# Table of band gap, volume per atom and longitudinal speed of sound: crystals with the zinc-blende structure

The table collects calculated band gap, volume per atom and longitudinal speed of sound for 10 crystals with the zinc-blende structure. The method was optB86b-vdW, and the program VASP.

| crystal | band gap (eV) | volume per atom (Å³) | longitudinal speed of sound (km/s) |
|---|---|---|---|
| SiC | 1.41 | 10.5 | 12.05 |
| AlN | 3.34 | 10.6 | 10.59 |
| ScN | 2.39 | 14.4 | 7.76 |
| GaN | 1.67 | 11.5 | 7.29 |
| SiGe | 0.59 | 22.0 | 6.23 |
| TaC | 0.00 | 14.0 | 5.43 |
| GaSb | 0.00 | 29.2 | 3.99 |
| CdSe | 0.43 | 29.1 | 3.51 |
| InSb | 0.00 | 35.6 | 3.42 |
| CdTe | 0.56 | 35.2 | 3.13 |

As a rule, though not always, the crystals whose longitudinal speed of sound is higher are those whose volume per atom is smaller. Not every pair fits, however. For ScN and GaN the longitudinal speed of sound is 7.76 km/s and 7.29 km/s, and the volume per atom is 14.4 Å³ and 11.5 Å³, so the higher longitudinal speed of sound here goes with the larger volume per atom. Of all the crystals listed, SiC has the highest longitudinal speed of sound (12.05 km/s) and CdTe the lowest (3.13 km/s).